**Density, refractive index at 193 nm, mean nearest-neighbour distance and extinction coefficient at 193 nm of crystals of four elements**

The 7 crystals of four elements in the table are listed with their density, refractive index at 193 nm, mean nearest-neighbour distance and extinction coefficient at 193 nm. These were obtained from calculations with r2SCAN+rVV10 in VASP.

| crystal | density (g/cm³) | refractive index at 193 nm | mean nearest-neighbour distance (Å) | extinction coefficient at 193 nm |
|---|---|---|---|---|
| Ba2HfTiO6 (P4/mmm) | 7.3 | 2.49 | 2.1774 | 0.5 |
| Ba2HfNbO6 (P4/mmm) | 7.6 | 2.26 | 2.2241 | 0.5 |
| Mg2ZnGe3O6 (Pm) | 4.6 | 2.21 | 1.9108 | 1.3 |
| AlGaTeS2 (Imm2) | 3.8 | 2.09 | 2.3384 | 2.0 |
| TiSn3Se7S (Pm) | 5.5 | 2.00 | 2.6210 | 2.3 |
| Mg2ZnSn3O6 (Pm) | 5.1 | 1.80 | 2.0298 | 1.3 |
| Bi3SbTe4Se2 (Pm) | 7.2 | 0.99 | 3.0144 | 1.1 |

The 4 crystals that contain oxygen have a mean extinction coefficient at 193 nm of 0.9. The others have a mean of 1.8. The density tends to fall as the extinction coefficient at 193 nm rises. An exception: TiSn3Se7S, with a higher extinction coefficient at 193 nm than Mg2ZnGe3O6 (2.3 against 1.3), has a density of 5.5 g/cm³, which is higher than the 4.6 g/cm³ of Mg2ZnGe3O6.